## Crystals of space group R-3m: elastic constant C12, elastic constant C11 and transverse speed of sound

For 9 crystals of space group R-3m, the elastic constant C12, elastic constant C11 and transverse speed of sound were calculated in MACE at the MACE-MPA-0 level and are listed in the table.

```
crystal     C12 (GPa)  C11 (GPa)  transverse speed of sound (km/s)
Zr6NbN7        167.78        404                              4.03
PdPt3          190.43        329                              1.74
CdNiO2         113.79        277                              3.31
Y2In3N5         98.21        273                              3.25
Y2CO            81.16        252                              3.73
Zn2GaIn3O8      98.86        222                              3.05
ZrSnH4         102.64        192                              2.72
GaAuO2          80.35        181                              2.22
Tl2CdSe2O6      46.39         83                              1.43
```

Of all entries, PdPt3 reaches the highest elastic constant C12 with 190.43 GPa, while Tl2CdSe2O6 stays at 46.39 GPa, the lowest value listed. There is a general tendency for the elastic constant C12 to be higher in crystals where the elastic constant C11 is higher.

Y2In3N5 goes against this tendency. Its elastic constant C11 is higher than that of ZrSnH4 (273 GPa against 192 GPa), yet its elastic constant C12 is lower (98.21 GPa against 102.64 GPa). The 5 crystals that contain oxygen have a mean elastic constant C12 of 84.11 GPa, the others one of 139.76 GPa.